The table lists the densities of states near the Fermi level of 13 crystals of space group P-6m2, calculated with PBEsol in FLEUR. The structures used here were first relaxed with LDA. The mean atomic mass is not a calculated result. It follows from the formula.

| crystal | mean atomic mass (u) | DOS within 0.2 eV of the Fermi level (states/eV per atom) |
|---|---|---|
| Mn3Cr3Ir2 | 88.16 | 1.2 |
| ZrTaN2 | 75.05 | 0.4 |
| MgSc7 | 42.37 | 1.9 |
| Cu3Sn | 77.34 | 0.4 |
| Cr3Co3Ir2 | 89.65 | 1.0 |
| TiTaN2 | 64.21 | 0.4 |
| Ge3Sn | 84.15 | 0.5 |
| Zr3Ga3In2 | 89.06 | 0.6 |
| HfTaN2 | 96.86 | 0.3 |
| Hf3Ga3In2 | 121.78 | 0.6 |
| Ti3Ga3In2 | 72.80 | 0.7 |
| Cr3Fe3Ir2 | 88.50 | 1.0 |
| Sc3Ga3In2 | 71.71 | 0.8 |

For MgSc7 the density of states near the Fermi level is 1.9 states/eV per atom, the highest density of states near the Fermi level listed. For HfTaN2 it is 0.3 states/eV per atom, the lowest density of states near the Fermi level listed. Across these crystals, the density of states near the Fermi level does not follow the mean atomic mass in any clear way.